# Films that contain oxygen: electron affinity and band gap

The electron affinity and band gap given here for 9 films that contain oxygen are computed values. They come from HISS calculations carried out with the unnamed plane-wave code. The crystal structures were relaxed beforehand with HSE06.

```
crystal,crystal structure,film,electron affinity (eV),band gap (eV)
In2O3(11-20),R-3c,11.0 Å,5.32,2.865
NiMoO4(110),Cmcm,9.4 Å,2.98,3.891
Li2O(311),antifluorite,9.7 Å,1.11,4.509
Ba2CuP2O8(001),C2/m,19.8 Å,2.69,4.677
ScVO4(001),I4_1/a,13.2 Å,4.79,4.845
La2MgHfO6(11-20),R-3,5.7 Å,1.44,5.520
CaMoO4(101),I4_1/a,14.2 Å,2.01,5.947
CaWO4(101),I4_1/a,9.5 Å,1.08,6.834
BeO(101),P4_2/mnm,9.3 Å,1.09,8.002
```

The electron affinity of In2O3(11-20) is the largest in this set, at 5.32 eV. At the other end, CaWO4(101) has an electron affinity of 1.08 eV. Crystals with a larger band gap tend to have a smaller electron affinity. The trend is not strict. An example against the trend is ScVO4(001). Its band gap of 4.845 eV exceeds the 4.509 eV of Li2O(311). Its electron affinity of 4.79 eV is nonetheless larger than that of Li2O(311), which is 1.11 eV.